Below are Debye temperature and lattice parameter a of 17 crystals with the cubic Laves structure. All values come from PET-OMat-S calculations run in UPET 0.3.1.

```
crystal  elastic Debye temperature (K)  a (Å)
RbBi2                            133.2   9.70
KBi2                             131.6   9.60
ZrNb2                            203.2   7.88
LuAl2                            380.5   7.75
CaPd2                            276.1   7.74
ThOs2                            131.4   7.73
TaNb2                            230.9   7.68
NbMo2                            254.0   7.46
ThFe2                            141.5   7.37
CaNi2                            366.5   7.17
TiZn2                            418.3   7.14
NaNi2                            410.5   6.96
HfFe2                            329.3   6.95
Cu2Ag                            285.4   6.95
ScCo2                            379.2   6.89
NbCo2                            493.9   6.72
Co2Mo                            513.5   6.60
```

- The Debye temperature ranges from 131.4 K for ThOs2 to 513.5 K for Co2Mo.
- Crystals with a larger lattice parameter a mostly have a lower Debye temperature.
- Not every pair follows this. For LuAl2 the lattice parameter a is 7.75 Å, for ThFe2 it is 7.37 Å, yet the Debye temperature of LuAl2, at 380.5 K, is higher than the 141.5 K of ThFe2.
- Likewise, ZrNb2 has a larger lattice parameter a than ThOs2 (7.88 Å against 7.73 Å) while its Debye temperature (203.2 K) is higher than that of ThOs2 (131.4 K).
- For LuAl2 and ThOs2 the lattice parameter a is close, 7.75 Å against 7.73 Å, while the Debye temperature clearly differs, 380.5 K against 131.4 K.